## Calculated minimum optical phonon frequency and longitudinal speed of sound for crystals that contain oxygen

Here are 17 crystals that contain oxygen, and for each one we've got the minimum optical phonon frequency and longitudinal speed of sound, computed with PET-OMAD-S using UPET 0.3.1.

| crystal | min. optical phonon at Γ (cm⁻¹) | longitudinal speed of sound (km/s) |
|---|---|---|
| Si2N2O (Cmc2_1) | 180 | 9.620 |
| ZrO2 (fluorite) | 242 | 7.915 |
| Mg6WSO12 (R-3) | 147 | 7.433 |
| Sc3AlO (Pm-3m) | 230 | 7.207 |
| HfSiO4 (I4_1/a) | 146 | 7.151 |
| NbVCO (R3m) | 212 | 6.753 |
| TaWO4 (Cmmm) | 117 | 6.462 |
| CuScO2 (R-3m) | 116 | 6.317 |
| CrReO6 (P4mm) | -69 | 6.234 |
| Sr6TiO8 (Fm-3m) | 72 | 6.205 |
| La3Mo2N3O4 (Immm) | -46 | 5.811 |
| Na2TiWO6 (R3) | 69 | 5.746 |
| Sr6HfO8 (Fm-3m) | 69 | 5.643 |
| SiGeO4 (I-4) | 157 | 4.615 |
| Cu2O (Pn-3m) | 36 | 4.537 |
| SrAuO2 (P4/mmm) | 15 | 4.269 |
| Ba3PbO (Pm-3m) | 35 | 3.261 |

There's a general trend here: the higher the longitudinal speed of sound, the higher the minimum optical phonon frequency, more or less. One exception is CrReO6 against SiGeO4: CrReO6 has the higher longitudinal speed of sound (6.234 km/s versus 4.615 km/s), but its minimum optical phonon frequency is lower, -69 cm⁻¹ versus 157 cm⁻¹. With longitudinal speed of sound at 6.317 km/s and 6.234 km/s, CuScO2 and CrReO6 are practically twins there, but not in minimum optical phonon frequency, where they have 116 cm⁻¹ and -69 cm⁻¹. The range of longitudinal speed of sound runs from 3.261 km/s for Ba3PbO up to 9.620 km/s for Si2N2O. Any phonon frequency listed below zero is really an imaginary frequency. When that shows up, we read it as the structure not being stable in this form.